Point defects in crystals that contain copper: calculated outward shift of the neighbours and maximum shift of a host atom

The table below lists the outward shift of the neighbours and maximum shift of a host atom of 8 point defects in crystals that contain copper, all calculated with PBE+D3(BJ) in VASP 6.6.1.

| crystal | crystal structure | defect | mean outward shift of neighbours (Å) | max. shift of a host atom (Å) |
|---|---|---|---|---|
| CuBiSCl2 | Cmcm | S vacancy, cell of 29 atoms | 0.48 | 0.88 |
| Cu3BiSe2ClO8 | Pmmn | Cu vacancy (site 1 of 2), cell of 29 atoms | 0.16 | 0.82 |
| CuC2S2N2 | P-1 | S vacancy, cell of 27 atoms | 0.14 | 0.59 |
| Sr2CuBr2O2 | I4/mmm | Br vacancy, cell of 34 atoms | 0.06 | 0.09 |
| CuSn3O4 | P4mm | Cu vacancy, cell of 31 atoms | 0.05 | 0.19 |
| ZnCuCl4 | P-4m2 | Zn-on-Cu antisite, cell of 24 atoms | 0.04 | 0.04 |
| CuSnO2 | P4mm | Sn-on-Cu antisite, cell of 32 atoms | 0.00 | 0.26 |
| CuTe | Pmmn | Cu vacancy, cell of 31 atoms | −0.09 | 0.17 |

The outward shift of the neighbours ranges from −0.09 Å for the Cu vacancy in CuTe up to 0.48 Å for the S vacancy in CuBiSCl2. There is a general tendency for the outward shift of the neighbours to be larger in crystals whose maximum shift of a host atom is larger, even if not every pair follows it. A case that runs against it is the Sn-on-Cu antisite in CuSnO2, whose maximum shift of a host atom of 0.26 Å exceeds the 0.09 Å of the Br vacancy in Sr2CuBr2O2, while its outward shift of the neighbours of 0.00 Å is smaller than the value for the Br vacancy in Sr2CuBr2O2, 0.06 Å. For the 3 crystals that contain chlorine, the outward shift of the neighbours averages 0.23 Å, whereas the remaining crystals have a mean of 0.03 Å.